For 9 point defects in crystals that contain germanium we calculated the maximum shift of a host atom and maximum gap near the Fermi level with PBEsol in the unnamed code, and the results are in the table below.

| crystal | crystal structure | defect | max. shift of a host atom (Å) | max. gap near the Fermi level (eV) |
|---|---|---|---|---|
| SiGe | P2_1/m | Si-on-Ge antisite (next to 1 Ge and 3 Si), +2% biaxial strain in the (001) plane, cell of 64 atoms | 0.040 | 0.29 |
| Ge3Sn3Te5S | P1 | Sn vacancy (next to 6 Te), cell of 23 atoms | 0.408 | 0.40 |
| GeBi2Te4 | – | Bi-on-Ge antisite, sheet, cell of 28 atoms | 0.252 | 0.45 |
| MgGeN2 | Pna2_1 | Ge interstitial, cell of 33 atoms | 1.158 | 0.67 |
| Ge2SiN4 | Pm | N vacancy (site 2 of 8), cell of 41 atoms | 0.226 | 1.09 |
| MgGa2GeN4 | I-4 | Ge-on-Mg antisite, cell of 32 atoms | 0.053 | 1.53 |
| Si2Ge3SnN8 | Pm | Sn-on-Si antisite (site 2 of 2), cell of 42 atoms | 0.478 | 2.10 |
| ZrTiGe2O8 | C222 | O interstitial, cell of 37 atoms | 0.247 | 2.76 |
| SiGeO4 | Pmn2_1 | Si-on-Ge antisite, cell of 48 atoms | 0.086 | 2.96 |

In terms of maximum gap near the Fermi level, the Si-on-Ge antisite in SiGe sits at the low end with 0.29 eV and the Si-on-Ge antisite in SiGeO4 at the high end with 2.96 eV. In this table the maximum shift of a host atom and the maximum gap near the Fermi level do not seem to be related in any clear way.